CP2K 2026.2 calculations with optB88-vdW give the effective hole mass, ionisation energy, energy above the bulk and effective electron mass listed here for 7 sheets that contain selenium.

```
crystal	form	hole mass (mₑ)	ionisation energy (eV)	energy above the bulk (J/m²)	electron mass (mₑ)
Hf3Se5S	2 layers	0.2	5.99	0.38	0.38
HfSe2	single layer	0.2	5.86	0.39	0.32
WMoSe4	single layer	0.6	5.32	0.41	0.47
HfSeS	3 layers	0.2	6.09	0.42	0.34
W2Se3S	2 layers	1.1	5.00	0.42	0.45
WSe2	single layer	0.4	5.29	0.40	0.35
PtSnSe4	2 layers	0.4	5.58	0.38	0.50
```

The largest effective electron mass belongs to PtSnSe4 (0.50 mₑ), the smallest to HfSe2 (0.32 mₑ). Where the effective hole mass is larger, the effective electron mass is usually larger too. Compare W2Se3S and PtSnSe4: the effective hole mass is larger for W2Se3S (1.1 mₑ, against 0.4 mₑ), but the effective electron mass is smaller (0.45 mₑ, against 0.50 mₑ). Mean effective electron mass: 0.35 mₑ for the 3 crystals that contain hafnium, 0.44 mₑ for the rest.